**Formation energy and band gap for a set of crystals that contain scandium**

Listed here are the formation energy and band gap of 15 crystals that contain scandium, as obtained from PBEsol calculations run in SIESTA 5.4.2.

| crystal | formation energy (eV/atom) | band gap (eV) |
|---|---|---|
| LaSc2AlO6 (P-3m1) | −3.23 | 3.02 |
| YSc4InN6 (C2/m) | −1.88 | 0.71 |
| ScAlO3 (cubic perovskite) | −3.14 | 1.45 |
| ScH2Cl (P6/mmm) | −1.18 | 0.00 |
| ScHfSn (P4/nmm) | −0.54 | 0.00 |
| ScHg3C (Pm-3m) | 0.54 | 0.00 |
| YScAl2O6 (Imm2) | −3.44 | 3.81 |
| ScAlIn2N4 (Pmmm) | −0.84 | 0.89 |
| CuScO2 (P6_3/mmc) | −2.48 | 2.42 |
| YSc5GaN7 (Cm) | −2.00 | 0.20 |
| ScTaO4 (P2/c) | −3.38 | 4.07 |
| ScNi (CsCl type) | −0.47 | 0.00 |
| ScAlCdAu (F-43m) | −0.43 | 0.00 |
| Sc2GeTe3Se (Imm2) | −0.93 | 0.17 |
| Sc3In2N5 (I4/mmm) | −1.35 | 0.39 |

There is a tendency for the formation energy to be lower when the band gap is larger. Compare ScAlIn2N4 with YSc5GaN7. The band gap of ScAlIn2N4 is larger (0.89 eV against 0.20 eV), while its formation energy is higher (−0.84 eV/atom against −2.00 eV/atom), contrary to the tendency.

A band gap from PBEsol is usually an underestimate of the measured one. Whether each of these crystals can be made is not something these calculations answer. Some of them exist only on paper.